# Computed surface energy, band gap, electron affinity and ionisation energy for films with (100) faces

The 14 films with (100) faces in the table were treated with PBE in GPAW, and their surface energy, band gap, electron affinity and ionisation energy are given as calculated.

```
crystal          crystal structure    film  surface energy (J/m²)  band gap (eV)  electron affinity (eV)  ionisation energy (eV)
BaSrZrHfO6(100)                I-4   5.9 Å                   0.92            3.5                    1.43                    4.93
Y2Si3N4O3(100)             P-42_1m  11.5 Å                   2.37            1.7                    2.88                    4.54
MgZnF4(100)                   Cmmm  10.1 Å                   0.48            4.1                    4.61                    8.72
In3SbAsP(100)                 Imm2  11.1 Å                   0.43            0.4                    4.22                    4.66
AlIn2Cu3O6(100)               C2/m   7.1 Å                   1.60            0.2                    5.44                    5.62
MgBe2Pb2S5(100)               C2/m  12.9 Å                   0.08            0.9                    4.52                    5.37
Cd2HgTe2Se(100)              I-4m2   4.6 Å                   0.15            1.5                    3.78                    5.28
Mg3Br4F2(100)               I4/mmm  15.7 Å                   0.09            3.5                    3.82                    7.32
ZnAg2SiSe4(100)                I-4  15.0 Å                   0.35            1.1                    4.67                    5.73
MgZnO2(100)                   Ama2  14.8 Å                   1.27            1.8                    3.79                    5.60
MgSiO3(100)                   C2/m   6.3 Å                   0.10            4.8                    2.87                    7.71
SrCdGeTe4(100)               P-42m  21.0 Å                   0.13            0.3                    5.07                    5.35
Hg5Te3Se2(100)                  C2  20.5 Å                   0.23            0.2                    5.16                    5.38
NaBiS2(100)                   Fdd2   4.1 Å                   0.22            2.1                    2.79                    4.94
```

The electron affinity broadly decreases as the band gap increases across the table. MgZnF4(100) is an exception: its band gap is larger than that of Y2Si3N4O3(100) (4.1 eV against 1.7 eV), yet its electron affinity is larger (4.61 eV against 2.88 eV).